## Crystals of space group R3m that contain nitrogen, density, minimum optical phonon frequency and maximum zone-centre phonon frequency without LO shift

Computed with MACE-MPA-0 (MACE): density, minimum optical phonon frequency and maximum zone-centre phonon frequency without LO shift for 12 crystals of space group R3m that contain nitrogen.

```
crystal    density (g/cm³)  min. optical phonon at Γ (cm⁻¹)  max. phonon at Γ, no LO shift (cm⁻¹)
ZrMoCN                 7.8                               87                                   459
GaInSbN                6.0                               60                                   465
HfMoCN                11.3                               72                                   494
TiMoCN                 7.1                               56                                   543
AlPN2                  3.3                             -422                                   616
HfAlCN                 8.9                              164                                   645
Sc3AlInN5              5.1                               92                                   647
BaHfN2                 7.1                               61                                   678
GaAlN2                 4.6                              165                                   710
B5As2P2N               4.0                               88                                   855
AlBN2                  3.3                              296                                   963
AlB4PN4                3.3                              139                                  1096
```

Where the density is higher, the maximum zone-centre phonon frequency without LO shift is mostly lower. An exception: HfAlCN has a higher density than GaInSbN (8.9 g/cm³, 6.0 g/cm³), and still its maximum zone-centre phonon frequency without LO shift is higher (645 cm⁻¹, 465 cm⁻¹). Split the table: the 4 crystals that contain carbon average 8.8 g/cm³ in density, the others 4.6 g/cm³. TiMoCN 7.1 g/cm³, ZrMoCN 7.8 g/cm³, HfMoCN 11.3 g/cm³: the density increases at each step down the group. Where the table lists a negative frequency, read it as imaginary. The structure is then not stable in this form.